# Crystals that contain lithium: calculated effective hole mass, volume per atom and band gap

The table below lists the effective hole mass, volume per atom and band gap of 9 crystals that contain lithium, which I calculated with rSCAN in GPAW 26.7.0. The mean atomic mass did not need a calculation and simply followed from the chemical formula.

```
crystal,hole mass (mₑ),volume per atom (Å³),mean atomic mass (u),band gap (eV)
Li2CN2 (I4/mmm),1.14,11.7,10.78,4.016
KLi7O4 (P-43m),3.30,10.1,12.64,4.547
Li3P (Fm-3m),0.43,13.1,12.95,1.886
Li7AgO4 (P-43m),1.85,9.4,18.37,2.889
NaLiS (half-Heusler),0.95,19.7,20.66,3.666
LiCl (rock salt),1.17,16.7,21.20,7.231
Li3As (Fm-3m),0.36,14.4,23.94,1.566
Li3Sb (Fm-3m),0.29,17.7,35.65,1.046
LiBeSb (P4/nmm),0.24,18.2,45.90,0.922
```

There was a general tendency for a larger effective hole mass to go with a larger band gap. One exception was Li7AgO4: its effective hole mass was larger than that of Li2CN2 (1.85 mₑ against 1.14 mₑ), yet its band gap was smaller (2.889 eV against 4.016 eV). With only one element replaced by the next one down its group, the effective hole mass went down each time (Li3P 0.43 mₑ, Li3As 0.36 mₑ, Li3Sb 0.29 mₑ).